The table contains 9 point defects in crystals that contain arsenic. For each crystal it shows the change in volume per atom, maximum gap near the Fermi level and distance to the site's neighbours, calculated with r2SCAN in GPAW.

```
crystal    crystal structure                      defect  change in volume (%)  max. gap near the Fermi level (eV)  mean distance to neighbours (Å)
AlIn2AsP2               P3m1  Te-doped, cell of 24 atoms                 2.614                               1.071                            2.834
Al4As3P                 Pmm2                    6.25% Pb                 2.488                               1.021                            2.752
AlAs             zinc blende                      25% Sn                 7.334                               0.770                            2.676
GaInAs2                  R3m  Mg-doped, cell of 28 atoms                -0.696                               0.214                            2.557
AlInAs2                   Cm  Ti-doped, cell of 24 atoms                -0.830                               0.678                            2.520
InAs             zinc blende  Zn-doped, cell of 32 atoms                -1.631                               0.205                            2.471
Al2Ga3As5                R3m  Zn-doped, cell of 30 atoms                -0.291                               1.099                            2.439
GaB2As3                 Imm2                       10% C                -0.314                               0.467                            2.105
B3AsP2                  Imm2   S-doped, cell of 30 atoms                -1.129                               1.342                            2.015
```

The distance to the site's neighbours and the change in volume per atom tend to rise together: a larger distance to the site's neighbours usually goes with a larger change in volume per atom. Compare Mg-doped GaInAs2 and Zn-doped Al2Ga3As5. Mg-doped GaInAs2 has the larger distance to the site's neighbours, 2.557 Å against 2.439 Å. Its change in volume per atom, however, is smaller: -0.696 % against -0.291 %.